Listed below are 13 crystals that contain sulfur together with their net spin moment per atom, band gap, formation energy and volume per atom, as calculated with PBE using VASP 6.6.1.

```
crystal                    net moment per atom (μB)  band gap (eV)  formation energy (eV/atom)  volume per atom (Å³)
Mn2TeS (Cm)                                    2.47          0.000                      -0.246                26.849
MnCoS2 (R-3m)                                  1.43          0.000                      -0.290                14.622
Fe3Se2S (P6_3/mmc)                             1.17          0.000                      -0.116                15.354
CaFeSO (Cmcm)                                  1.00          0.000                      -1.465                16.204
CaFeSO (Pmmm)                                  0.79          0.000                      -1.315                16.875
CrS2 (I-42d)                                   0.67          0.000                      -0.353                24.636
FeAgSO (R3m)                                   0.62          0.000                      -0.358                13.494
SrRuS3 (cubic perovskite)                      0.53          0.000                      -0.647                21.443
PrTiSO2 (P4/mmm)                               0.49          0.000                      -2.542                15.158
TaV2MoS6 (R3)                                  0.31          0.000                      -0.840                17.056
KTiSO (Pmm2)                                   0.25          0.000                      -1.668                22.378
TaVS5 (Amm2)                                   0.12          0.000                      -0.483                24.045
VSn3TeS7 (R3m)                                 0.08          0.000                      -0.387                24.618
```

Of all entries, Mn2TeS shows the largest volume per atom and FeAgSO the smallest, with values of 26.849 Å³ and 13.494 Å³. The net spin moment per atom and the volume per atom show no clear relation in this table.